**Computed elastic constant C13, shear modulus and volume per atom of crystals of space group P3m1**

This table covers 16 crystals of space group P3m1. Their elastic constant C13, shear modulus and volume per atom were obtained from calculations with MACE-MPA-0 in MACE 0.3.16.

| crystal | C13 (GPa) | shear modulus (GPa) | volume per atom (Å³) |
|---|---|---|---|
| Mg2HgS3 | 36.6 | 18 | 24.52 |
| LiCrAsI | 20.1 | 15 | 22.43 |
| Zn2CdO3 | 85.2 | 29 | 13.83 |
| Zn5CdSe3S3 | 33.9 | 26 | 22.96 |
| CoNiRuGe6 | 103.7 | 31 | 16.07 |
| AlNiCu | 86.6 | 48 | 12.43 |
| Al2Ga4SbAs5 | 35.2 | 30 | 24.53 |
| NbCo2Cu | 70.1 | 42 | 13.33 |
| BeCd5Se3S3 | 33.3 | 15 | 25.96 |
| MgZnHgO3 | 64.2 | 29 | 14.06 |
| MgHgS2 | 34.2 | 15 | 25.14 |
| Ti3V3Al2C4 | 115.9 | 127 | 11.81 |
| HfW2Mo3C6 | 243.3 | 147 | 10.68 |
| Hf2NbSiC4 | 109.8 | 39 | 14.36 |
| VMnAsP | 110.9 | 87 | 13.84 |
| Ta2V2CN3 | 144.0 | 138 | 9.73 |

Crystals with a higher elastic constant C13 generally have a higher shear modulus as well. CoNiRuGe6 has a higher elastic constant C13 than NbCo2Cu (103.7 GPa against 70.1 GPa), yet its shear modulus is lower, at 31 GPa against 42 GPa. The mean shear modulus is 113 GPa for the 4 crystals that contain carbon and 32 GPa for all other crystals in the table.